The table lists the formation energy, shear modulus, bulk modulus and density of 10 crystals of four elements. All values were calculated with PET-MAD-S 1.6 in UPET 0.3.1.

\begin{tabular}{lrrrrr}
\hline
crystal & structure & formation energy (eV/atom) & shear modulus (GPa) & bulk modulus (GPa) & density (g/cm³) \\
\hline
Cs2HgTeS & Pmc2\_1 & -1.00 & 5 & 13 & 4.85 \\
Ag2SnTe2Se & Cmc2\_1 & -0.19 & 10 & 42 & 5.84 \\
InCuAsCl & I2\_12\_12\_1 & -0.38 & 17 & 44 & 4.91 \\
Al2In3Sb4P & R3m & -0.22 & 23 & 49 & 4.95 \\
AlGa4P4N & Cm & -0.52 & 58 & 91 & 4.06 \\
Ta3NbAs4P4 & Cm & -0.63 & 88 & 132 & 8.60 \\
HfNb4C2N3 & R-3m & -1.06 & 122 & 253 & 9.11 \\
TaNb4C3N2 & Amm2 & -0.81 & 136 & 248 & 9.04 \\
Ti2VCN2 & I4/mmm & -1.52 & 151 & 254 & 5.49 \\
Hf3TiMo2N6 & P-62m & -1.40 & 184 & 255 & 11.30 \\
\hline
\end{tabular}

As a rule, the formation energy is lower where the bulk modulus is higher. The rule is not strict. Not every pair fits. For Al2In3Sb4P the bulk modulus is 49 GPa and the formation energy is −0.22 eV/atom. For Cs2HgTeS they are 13 GPa and −1.00 eV/atom. The formation energy of Al2In3Sb4P is higher, although its bulk modulus is higher. The formation energy is highest for Ag2SnTe2Se, −0.19 eV/atom, and lowest for Ti2VCN2, −1.52 eV/atom.